## Table of change in volume per atom, substitution energy and distance to the site's neighbours for point defects in crystals that contain silicon

Below are 13 point defects in crystals that contain silicon with their change in volume per atom, substitution energy and distance to the site's neighbours. All values are calculated, with PET-OMAD-S in UPET 0.3.1.

| crystal | crystal structure | defect | change in volume (%) | substitution energy (eV) | mean distance to neighbours (Å) |
|---|---|---|---|---|---|
| Si3Ge2Sn2C3 | P3m1 | P-doped, cell of 30 atoms | 3.88 | −0.40 | 2.235 |
| Si3Ge2SnC2 | P3m1 | N-doped, cell of 32 atoms | 2.61 | −1.04 | 1.679 |
| SrSi2 | CdI2 type | Sb-doped, cell of 27 atoms | 2.59 | 0.58 | 2.647 |
| Si9GeC2 | Cm | In-doped, cell of 24 atoms | 2.23 | 1.54 | 2.172 |
| Si3Ge3N8 | R-3m | Ga-doped, cell of 28 atoms | 1.96 | 3.60 | 2.005 |
| NiSi2 | Immm | In-doped, +2% biaxial strain in the (110) plane, cell of 24 atoms | 1.83 | 0.85 | 2.471 |
| AlCo2Si2 | P-3m1 | Cd-doped, cell of 45 atoms | 1.38 | 2.38 | 2.467 |
| NbReSi | P-62m | Ge-doped, cell of 27 atoms | 1.07 | 1.19 | 2.532 |
| SiGe | I-4m2 | S-doped, −0.8% biaxial strain in the (001) plane, cell of 30 atoms | 0.50 | 1.12 | 2.458 |
| V3Si | Pm-3n | Ge-doped, cell of 32 atoms | 0.47 | 0.55 | 2.624 |
| Ti3Co3SiGe2 | P-6 | Ga-doped, cell of 27 atoms | 0.11 | 0.54 | 2.478 |
| HfSiO4 | Cmmm | Sc-doped, cell of 24 atoms | −0.27 | 1.96 | 2.066 |
| Si4Ge3Sn | R3m | Ga-doped, cell of 32 atoms | −1.56 | −0.29 | 2.379 |

No crystal here has a change in volume per atom above that of P-doped Si3Ge2Sn2C3 (3.88 %) or below that of Ga-doped Si4Ge3Sn (−1.56 %). Sorting the crystals by distance to the site's neighbours does not bring their change in volume per atom into any recognisable order.